Minimum direct gaps across crystals that contain oxygen

For 10 crystals that contain oxygen I calculated the minimum direct gaps with HSE06, using VASP, and collected the results below. The geometries used here were relaxed with r2SCAN first. The mean atomic mass is simply taken from each formula and isn't part of the calculated results.

```json
[
  {"crystal": "Bi2O3 (P-3m1)", "minimum direct gap (eV)": 2.44, "mean atomic mass (u)": 93.2},
  {"crystal": "HfSnPb2O6 (P4/mmm)", "minimum direct gap (eV)": 3.64, "mean atomic mass (u)": 80.8},
  {"crystal": "ZrHf3O8 (P2/m)", "minimum direct gap (eV)": 5.42, "mean atomic mass (u)": 62.9},
  {"crystal": "Hf3GeO8 (Immm)", "minimum direct gap (eV)": 3.98, "mean atomic mass (u)": 61.3},
  {"crystal": "KLaSn2O6 (I-42m)", "minimum direct gap (eV)": 3.37, "mean atomic mass (u)": 51.1},
  {"crystal": "CrGeO3 (R-3)", "minimum direct gap (eV)": 1.98, "mean atomic mass (u)": 34.5},
  {"crystal": "Mg5CdO6 (P4/mmm)", "minimum direct gap (eV)": 4.59, "mean atomic mass (u)": 27.5},
  {"crystal": "BAsO4 (I-4)", "minimum direct gap (eV)": 7.15, "mean atomic mass (u)": 25.0},
  {"crystal": "LiAlO2 (P4_12_12)", "minimum direct gap (eV)": 6.56, "mean atomic mass (u)": 16.5},
  {"crystal": "BeO (zinc blende)", "minimum direct gap (eV)": 9.53, "mean atomic mass (u)": 12.5}
]
```

There is a rough inverse trend. A higher mean atomic mass usually comes with a smaller minimum direct gap. Compare HfSnPb2O6 and CrGeO3: HfSnPb2O6 has a mean atomic mass of 80.8 u and CrGeO3 one of 34.5 u, so HfSnPb2O6 has the higher mean atomic mass. Its minimum direct gap is larger, though: 3.64 eV for HfSnPb2O6, 1.98 eV for CrGeO3.

ZrHf3O8 and KLaSn2O6 are another exception: ZrHf3O8 has the higher mean atomic mass (62.9 u against 51.1 u), yet its minimum direct gap is larger (5.42 eV against 3.37 eV). Of all the crystals here, CrGeO3 has the smallest minimum direct gap, 1.98 eV, and BeO the largest, 9.53 eV.